**Band gap, effective electron mass and lattice parameter a across a set of crystals of space group P31m that contain nitrogen**

The workflow computed band gap, effective electron mass and lattice parameter a for 7 crystals of space group P31m that contain nitrogen. It used r2SCAN as the method and VASP 6.6.1 as the program. The results are collected in the following table.

| crystal | band gap (eV) | electron mass (mₑ) | a (Å) |
|---|---|---|---|
| In5BN6 | 0.43 | 0.1 | 5.8673 |
| YIn5N6 | 0.82 | 0.1 | 6.2309 |
| Mg3Si2GeN6 | 1.41 | 0.3 | 5.4106 |
| Al3GaIn2N6 | 1.97 | 0.2 | 5.6436 |
| Al6AsN5 | 3.48 | 0.3 | 5.6340 |
| Al3Ga2BN6 | 3.94 | 0.3 | 5.2771 |
| Al3GaB2N6 | 4.46 | 0.4 | 5.0998 |

The data show an inverse tendency. A larger lattice parameter a generally comes with a smaller effective electron mass.